Computed band gap and effective electron mass of crystals of space group P-3m1

Unnamed-code calculations with r2SCAN+D3(BJ) give the band gap and effective electron mass of the 6 crystals of space group P-3m1 listed here. The mean atomic mass requires no calculation beyond the formula.

| crystal | band gap (eV) | mean atomic mass (u) | electron mass (mₑ) |
|---|---|---|---|
| MgMn2O8 | 1.83 | 24 | 3.088 |
| ZrW2O8 | 4.03 | 53 | 0.808 |
| AlInCu2O4 | 1.06 | 42 | 0.556 |
| AlInCu2S4 | 1.41 | 50 | 0.342 |
| AlInCu2Se4 | 0.99 | 73 | 0.313 |
| Zn2Al2Se5 | 0.82 | 64 | 0.303 |

Where the effective electron mass is larger, the band gap is usually larger too. The trend does not hold for MgMn2O8 and ZrW2O8: with a larger effective electron mass (3.088 mₑ against 0.808 mₑ), MgMn2O8 has a smaller band gap (1.83 eV against 4.03 eV). The mean band gap is 2.31 eV for the 3 crystals that contain oxygen and 1.07 eV for all others. The band gap is largest for ZrW2O8, at 4.03 eV, and smallest for Zn2Al2Se5, at 0.82 eV. Calculations of this kind cannot confirm that every crystal here can be made. Some exist only on paper.